# Calculated effective hole mass, bulk modulus and effective electron mass of crystals that contain aluminium

Please find below the effective hole mass, bulk modulus and effective electron mass of 9 crystals that contain aluminium, which I calculated with WC in SIESTA.

```
crystal	structure	hole mass (mₑ)	bulk modulus (GPa)	electron mass (mₑ)
TaNbAl2O8	Cm	2.734	185.4	1.429
GaAlP2	P-4m2	0.276	83.0	0.432
Al2AsP	R3m	0.270	77.0	0.313
AlInS3	R3c	0.656	87.2	0.129
Al2SbAs	R3m	0.194	61.2	0.097
Al2SbAs	P3m1	0.216	60.2	0.093
Al2CuAuSe4	I-4	0.311	70.1	0.091
AlInAs2	I-42d	0.171	64.9	0.055
InAlSb2	I-42d	0.094	49.2	0.039
```

The bulk modulus ranges from 49.2 GPa for InAlSb2 to 185.4 GPa for TaNbAl2O8. The effective hole mass and the bulk modulus tend to rise together: crystals with a larger effective hole mass mostly show a higher bulk modulus. For Al2SbAs (P3m1) and AlInAs2 the tendency is reversed. The effective hole mass is 0.216 mₑ for Al2SbAs (P3m1) and 0.171 mₑ for AlInAs2, while the bulk modulus is 60.2 GPa and 64.9 GPa, so that the bulk modulus of Al2SbAs (P3m1) is lower despite its larger effective hole mass. The mean bulk modulus is 56.9 GPa for the 3 crystals that contain antimony, against 94.6 GPa for the rest.